Maximum gap near the Fermi level and substitution energy for a set of bromine-doped crystals that contain sulfur

Here are the maximum gap near the Fermi level and substitution energy for 13 bromine-doped crystals that contain sulfur. All values were calculated with r2SCAN, using the unnamed plane-wave code.

```
crystal	crystal structure	defect	max. gap near the Fermi level (eV)	substitution energy (eV)
CuInS2	P-4m2	Br-doped, cell of 32 atoms	0.2	1.264
GeSnSeS3	C2/m	Br-doped, cell of 24 atoms	0.4	-0.466
Pb4TeSeS2	R3m	Br-doped, cell of 32 atoms	0.7	0.199
ZnHgS2	P6_3mc	Br-doped, cell of 32 atoms	0.7	0.867
Cd4Te3S	Pmm2	Br-doped, cell of 32 atoms	0.9	0.762
Cd8Se3S5	P3m1	Br-doped, cell of 48 atoms	1.0	0.805
Zn2Cd2SeS3	P3m1	Br-doped, cell of 32 atoms	1.1	1.404
CuCSN	R3m	Br-doped, cell of 32 atoms	1.3	3.364
Zn3CdTe2SeS	Cm	Br-doped, cell of 32 atoms	1.3	1.279
ZnCd5Se2S4	Cm	Br-doped, cell of 24 atoms	1.3	1.134
Ga2S3	Cc	Br-doped, cell of 30 atoms	1.7	1.342
Zn2SeS	Pmn2_1	Br-doped, cell of 32 atoms	2.0	2.229
ZnS	P6_3mc	Br-doped, cell of 32 atoms	2.6	2.462
```

Of all the crystals here, Br-doped ZnS has the largest maximum gap near the Fermi level (2.6 eV), while Br-doped CuInS2 has the smallest (0.2 eV). As a rule, a higher substitution energy goes with a larger maximum gap near the Fermi level in this table, with some exceptions. Compare Br-doped CuInS2 and Br-doped Cd4Te3S: the substitution energy is higher for Br-doped CuInS2 (1.264 eV, against 0.762 eV), but the maximum gap near the Fermi level is smaller (0.2 eV, against 0.9 eV). Taking the 6 crystals that contain zinc on their own, their maximum gap near the Fermi level averages 1.5 eV, against 0.9 eV for the rest.